Computed minimum direct gaps of crystals of space group I4/mmm

We calculated minimum direct gaps for 16 crystals of space group I4/mmm. The runs used WC in FLEUR MaX-R8.1. Results are in the table. Before these calculations, the structures were relaxed with PBEsol. The calculations do not give the mean atomic mass. The formula fixes it.

<table>
<tr><th>crystal</th><th>mean atomic mass (u)</th><th>minimum direct gap (eV)</th></tr>
<tr><td>Sc3Ga2N5</td><td>34.4</td><td>0.2</td></tr>
<tr><td>Sc3In2N5</td><td>43.5</td><td>0.3</td></tr>
<tr><td>Sr2TiN2F2</td><td>41.3</td><td>0.4</td></tr>
<tr><td>Sr2TiBr2N2</td><td>58.7</td><td>0.4</td></tr>
<tr><td>GaIn2N3</td><td>56.9</td><td>0.9</td></tr>
<tr><td>Ca4Bi2O</td><td>84.9</td><td>1.0</td></tr>
<tr><td>Ca2ZnN2</td><td>34.7</td><td>1.0</td></tr>
<tr><td>Ca4As2O</td><td>46.6</td><td>1.3</td></tr>
<tr><td>Ca4P2O</td><td>34.0</td><td>1.4</td></tr>
<tr><td>Bi2SeO2</td><td>105.8</td><td>1.4</td></tr>
<tr><td>BaO2</td><td>56.4</td><td>2.1</td></tr>
<tr><td>Li2PtH4</td><td>30.4</td><td>2.2</td></tr>
<tr><td>K2HgO2</td><td>62.2</td><td>2.2</td></tr>
<tr><td>Mg2ZnO3</td><td>27.0</td><td>3.3</td></tr>
<tr><td>Al2GaN3</td><td>27.6</td><td>3.4</td></tr>
<tr><td>Ba3Y2O5F2</td><td>59.0</td><td>3.8</td></tr>
</table>

The mean atomic mass does not follow the minimum direct gap in any clear way in this set. Grouped by whether they contain nitrogen: mean minimum direct gap is 0.9 eV for the 7 that do and 2.1 eV for those that do not. The minimum direct gap of Ba3Y2O5F2 is the largest in the set (3.8 eV). The minimum direct gap of Sc3Ga2N5 is the smallest (0.2 eV).